For 6 crystals of space group P6_3/mmc that contain tellurium, the table reports the formation energy, density and lattice parameter a. These are calculated values: GPAW was used with PBE+D3(BJ) throughout.

```
crystal	formation energy (eV/atom)	density (g/cm³)	a (Å)
TaTe2	-0.34	9.627	3.64
NbTe2	-0.46	7.802	3.63
NiTe2	-0.14	7.776	3.65
VSbTe4	-0.08	7.043	3.73
InTe	-0.27	5.750	4.30
GaTe	-0.31	5.476	4.07
```

There is a tendency, with some exceptions, for the lattice parameter a to be smaller in crystals where the density is higher. Compare TaTe2 with NbTe2. Although TaTe2 has the higher density (9.627 g/cm³, against 7.802 g/cm³ for NbTe2), its lattice parameter a of 3.64 Å is larger than the 3.63 Å of NbTe2. The largest lattice parameter a in the table belongs to InTe, at 4.30 Å. The smallest belongs to NbTe2, at 3.63 Å.